The calculations used r2SCAN as implemented in VASP. They were carried out for 9 crystals that contain zinc. The table gives the resulting minimum direct gaps. The geometries come from a prior relaxation with PBE+D3(BJ). The mean atomic mass is not a result of the calculations. It follows from the formula.

```json
[
  {"crystal": "ZnO", "structure": "zinc blende", "minimum direct gap (eV)": 1.10, "mean atomic mass (u)": 41},
  {"crystal": "ZnO", "structure": "P6_3/mmc", "minimum direct gap (eV)": 1.06, "mean atomic mass (u)": 41},
  {"crystal": "ZnO", "structure": "wurtzite", "minimum direct gap (eV)": 1.20, "mean atomic mass (u)": 41},
  {"crystal": "ZnO", "structure": "rock salt", "minimum direct gap (eV)": 2.82, "mean atomic mass (u)": 41},
  {"crystal": "Zn2Ga2S5", "structure": "P-3m1", "minimum direct gap (eV)": 0.56, "mean atomic mass (u)": 48},
  {"crystal": "ZnCdCl4", "structure": "C2/m", "minimum direct gap (eV)": 4.53, "mean atomic mass (u)": 53},
  {"crystal": "ZnCd2SnO4", "structure": "Pmm2", "minimum direct gap (eV)": 1.82, "mean atomic mass (u)": 59},
  {"crystal": "ZnCdSn2O4", "structure": "P4mm", "minimum direct gap (eV)": 1.46, "mean atomic mass (u)": 60},
  {"crystal": "ZnSnTeSe", "structure": "R3m", "minimum direct gap (eV)": 0.81, "mean atomic mass (u)": 98}
]
```

In this table, the mean atomic mass does not follow the minimum direct gap in any clear way. Split the table into the 3 crystals that contain cadmium and the others. The mean minimum direct gap is 2.60 eV in the first group. It is 1.26 eV in the second.